Values of elastic constant C12, transverse speed of sound and entropy at 298 K for a set of crystals of space group I4/mmm

Below are the elastic constant C12, transverse speed of sound and entropy at 298 K of 8 crystals of space group I4/mmm. None of these numbers comes from experiment. They were all calculated in UPET 0.3.1 at the PET-OMAD-S level.

| crystal | C12 (GPa) | transverse speed of sound (km/s) | entropy at 298 K (J/(K·mol of atoms)) |
|---|---|---|---|
| Ti2Ag | 40 | 2.16 | 32.7 |
| CaNi2As2 | 39 | 2.38 | 35.2 |
| BaO2 | 65 | 2.60 | 30.2 |
| Ba2SnO4 | 50 | 2.79 | 28.0 |
| V2In | 133 | 2.99 | 30.4 |
| NbNi3 | 176 | 3.24 | 28.6 |
| YSc2N3 | 91 | 5.41 | 18.4 |
| Sc3AlN4 | 104 | 6.16 | 15.7 |

There is a trend here. As the elastic constant C12 goes up, the transverse speed of sound tends to go up too. Expect some exceptions. The trend does not hold for every pair. Compare V2In with YSc2N3. The elastic constant C12 of V2In is 133 GPa, that of YSc2N3 is 91 GPa. But the transverse speed of sound of V2In is lower, at 2.99 km/s against 5.41 km/s. Which crystal has the highest elastic constant C12? It is NbNi3, at 176 GPa. The lowest belongs to CaNi2As2, at 39 GPa.